Computed density of states near the Fermi level and work function in films that contain aluminium

The table below lists the density of states near the Fermi level and work function of 11 films that contain aluminium, all calculated with PBE in VASP. Before these calculations, the crystal structures had been relaxed with LDA.

```
crystal	crystal structure	film	DOS within 0.2 eV of the Fermi level (states/eV per atom)	work function (eV)
AlCo(110)	CsCl type	7.9 Å	0.650	4.866
TaAl2Ni(100)	I-4m2	7.5 Å	0.766	4.095
Al4CuRh(100)	I422	11.9 Å	0.448	4.232
NbAlRu2(110)	P4/mmm	4.3 Å	0.907	4.511
AlRu(110)	CsCl type	6.3 Å	0.889	4.697
Al3CoAu(11-20)	P3m1	8.2 Å	0.410	4.633
Al2CoRu(001)	P2_1	9.3 Å	1.079	4.508
Al6CuIrMo(100)	I4mm	8.0 Å	0.493	4.348
TiTaAl4(010)	Amm2	3.9 Å	0.680	4.168
AlCoW(0001)	P3_112	4.3 Å	0.684	4.543
Al3Co(111)	Cu3Au type	10.8 Å	0.464	4.262
```

Within this table, the density of states near the Fermi level and the work function show no clear relation to each other. Among these crystals, Al2CoRu(001) has the highest density of states near the Fermi level, at 1.079 states/eV per atom, while Al3CoAu(11-20) has the lowest, at 0.410 states/eV per atom.